### Computed volume per atom, maximum atomic spin moment and degree of spin polarisation near the Fermi level of crystals of space group P4/mmm

All 7 crystals of space group P4/mmm in the table were run through VASP 6.6.1 with r2SCAN to obtain their volume per atom, maximum atomic spin moment and degree of spin polarisation near the Fermi level.

| crystal | volume per atom (Å³) | max. spin moment of an atom (μB) | degree of spin polarisation (%) |
|---|---|---|---|
| Y2TiAlO6 | 10.803 | 0.6 | 64 |
| Ba2NbRuO6 | 13.397 | 0.9 | 73 |
| MnCoPd6 | 14.567 | 4.1 | 42 |
| Al2CoAg | 13.755 | 0.7 | 22 |
| MnFe2NiPt2 | 13.443 | 4.0 | 61 |
| Al2CoRh | 12.301 | 0.6 | 48 |
| Al3Co2Ir | 12.072 | 0.4 | 43 |

MnCoPd6 has the largest volume per atom of the set, 14.567 Å³, while the smallest volume per atom is that of Y2TiAlO6, 10.803 Å³. There is a general tendency for a larger maximum atomic spin moment to come with a larger volume per atom. Compared with Al3Co2Ir, Y2TiAlO6 has a larger maximum atomic spin moment, 0.6 μB against 0.4 μB, and nevertheless a smaller volume per atom, 10.803 Å³ against 12.072 Å³.